# Crystals that contain tin compared by volume per atom, density and minimum direct gap

The table below lists the volume per atom, density and minimum direct gap of 11 crystals that contain tin, all calculated with rSCAN in GPAW 26.7.0.

```
crystal	structure	volume per atom (Å³)	density (g/cm³)	minimum direct gap (eV)
Mg4SiSnO8	F-43m	10.36	4.258	4.04
GeSnO4	Cmmm	10.60	6.665	1.86
SnO2	fluorite	10.75	7.761	2.40
HfSnO4	Cmmm	12.28	8.140	3.10
Cd4SiSnO8	F-43m	12.77	6.727	1.23
SiSnC2	P3m1	13.09	5.416	2.35
BaSnO3	cubic perovskite	14.05	7.186	2.10
TiPtSn	half-Heusler	19.72	10.150	1.63
ScAuSn	half-Heusler	22.55	8.851	1.40
MgSnPbTe3	P3m1	31.32	6.478	0.83
TiSnBr6	Fm-3m	40.01	3.352	1.49
```

The minimum direct gap ranges from 0.83 eV for MgSnPbTe3 to 4.04 eV for Mg4SiSnO8. Compare the minimum direct gap with the volume per atom: where the first is larger, the second is usually smaller. Compare TiPtSn with Cd4SiSnO8. Although TiPtSn has the larger minimum direct gap of the two (1.63 eV against 1.23 eV), its volume per atom of 19.72 Å³ is larger than the 12.77 Å³ of Cd4SiSnO8. A second exception is HfSnO4 compared with GeSnO4: the minimum direct gap of HfSnO4 is larger (3.10 eV against 1.86 eV), yet its volume per atom is larger (12.28 Å³ against 10.60 Å³). Among the crystals that contain oxygen, 6 in number, the minimum direct gap averages 2.46 eV. The other crystals average 1.54 eV. Whether all of these crystals can be made is not something these calculations can show, and some of them exist only on paper.